## Calculated density, Poisson's ratio, minimum optical phonon frequency and shear modulus for crystals of space group Amm2 that contain selenium

Here we collect 6 crystals of space group Amm2 that contain selenium and list their density, Poisson's ratio, minimum optical phonon frequency and shear modulus. All values were calculated with PET-OMat-S, using UPET.

```json
[
  {"crystal": "Zn2Cd2TeSeS2", "density (g/cm³)": 4.95, "Poisson's ratio": 0.32, "min. optical phonon at Γ (cm⁻¹)": 41.0, "shear modulus (GPa)": 21},
  {"crystal": "MnZn3Te3Se", "density (g/cm³)": 5.19, "Poisson's ratio": 0.32, "min. optical phonon at Γ (cm⁻¹)": 35.2, "shear modulus (GPa)": 18},
  {"crystal": "MgZnCd2Se4", "density (g/cm³)": 4.76, "Poisson's ratio": 0.33, "min. optical phonon at Γ (cm⁻¹)": 38.2, "shear modulus (GPa)": 18},
  {"crystal": "Mg7ZnTe2Se6", "density (g/cm³)": 3.55, "Poisson's ratio": 0.33, "min. optical phonon at Γ (cm⁻¹)": 40.1, "shear modulus (GPa)": 16},
  {"crystal": "Mg2Cd2TeSeS2", "density (g/cm³)": 4.03, "Poisson's ratio": 0.34, "min. optical phonon at Γ (cm⁻¹)": 37.3, "shear modulus (GPa)": 16},
  {"crystal": "Mg7PbTe2Se6", "density (g/cm³)": 3.80, "Poisson's ratio": 0.39, "min. optical phonon at Γ (cm⁻¹)": 23.6, "shear modulus (GPa)": 10}
]
```

Of all the crystals listed, Zn2Cd2TeSeS2 has the highest shear modulus (21 GPa) and Mg7PbTe2Se6 the lowest (10 GPa). In most cases, going to a crystal with a higher Poisson's ratio brings a lower shear modulus. The 3 crystals that contain cadmium have a mean shear modulus of 18 GPa. For the others the mean is 15 GPa.